In this experiment 13 crystals of space group Pm were calculated with PET-OMat-S in UPET, and their maximum zone-centre phonon frequency without LO shift, mean nearest-neighbour distance and minimum optical phonon frequency are set out below.

| crystal | max. phonon at Γ, no LO shift (cm⁻¹) | mean nearest-neighbour distance (Å) | min. optical phonon at Γ (cm⁻¹) |
|---|---|---|---|
| SiGe5N8 | 909.3 | 1.819 | 113 |
| Hf2SiPbO8 | 831.0 | 1.973 | −190 |
| NbCr3O8 | 740.6 | 1.937 | −31 |
| AlGaIn2N4 | 676.7 | 1.991 | 96 |
| Y4Sc2GaInN8 | 586.4 | 2.314 | −49 |
| Ti3VSi3Ge | 444.0 | 2.489 | 140 |
| Mn4RhIr3Si4 | 442.8 | 2.432 | 89 |
| VCo4Ni3Si4 | 428.0 | 2.327 | 89 |
| ScHf3Ti4Si8 | 414.4 | 2.534 | 96 |
| Co2PdRuGe4 | 285.6 | 2.414 | 93 |
| Zn2Pb2Se3S | 244.8 | 2.632 | 26 |
| Co2Pd3Pt2Si | 244.1 | 2.579 | 81 |
| In2Hg3Pt3 | 184.2 | 2.779 | 28 |

The highest minimum optical phonon frequency belongs to Ti3VSi3Ge (140 cm⁻¹) and the lowest to Hf2SiPbO8 (−190 cm⁻¹). Between maximum zone-centre phonon frequency without LO shift and minimum optical phonon frequency the table reveals no consistent trend. Dividing the table by whether the crystals contain germanium gives a mean minimum optical phonon frequency of 115 cm⁻¹ for the 3 that do and 24 cm⁻¹ for those that do not. Where the table gives a negative phonon frequency, this is taken to be an imaginary one, signifying that the structure cannot be regarded as stable in this form.